**Calculated formation energy and mean nearest-neighbour distance of crystals of space group P3m1**

Listed below are the formation energy and mean nearest-neighbour distance of 16 crystals of space group P3m1, each computed at the r2SCAN level with GPAW.

| crystal | formation energy (eV/atom) | mean nearest-neighbour distance (Å) |
|---|---|---|
| BaGaSn4 | -0.2477 | 3.0658 |
| InCuAg2 | 0.1248 | 2.7463 |
| Ge3Sn2Pb3 | 0.2178 | 2.7210 |
| HgZnTe2 | -0.3707 | 2.6969 |
| MgPbAs2 | -0.2452 | 2.6292 |
| AlIn2SbAs2 | -0.3358 | 2.6204 |
| Mg3HgTe2S2 | -1.0440 | 2.5790 |
| Cd2PCl | -0.4949 | 2.5383 |
| Au2BrCl | 0.0174 | 2.4087 |
| SiGe | 0.0340 | 2.3913 |
| Si11Sn | 0.0740 | 2.3822 |
| TaGe2B | 0.2713 | 2.2712 |
| AlInAsN | -0.2609 | 2.2063 |
| Si7C | 0.2436 | 2.1845 |
| SrGaSiH | -0.4950 | 2.1191 |
| WSi3C4 | -0.0255 | 1.9143 |

The formation energy was highest for TaGe2B (0.2713 eV/atom) and lowest for Mg3HgTe2S2 (-1.0440 eV/atom). The data gave no indication that the mean nearest-neighbour distance and the formation energy were related. A similar mean nearest-neighbour distance did not imply a similar formation energy: AlIn2SbAs2 (2.6204 Å) and Mg3HgTe2S2 (2.5790 Å) had values of formation energy of -0.3358 eV/atom and -1.0440 eV/atom, respectively.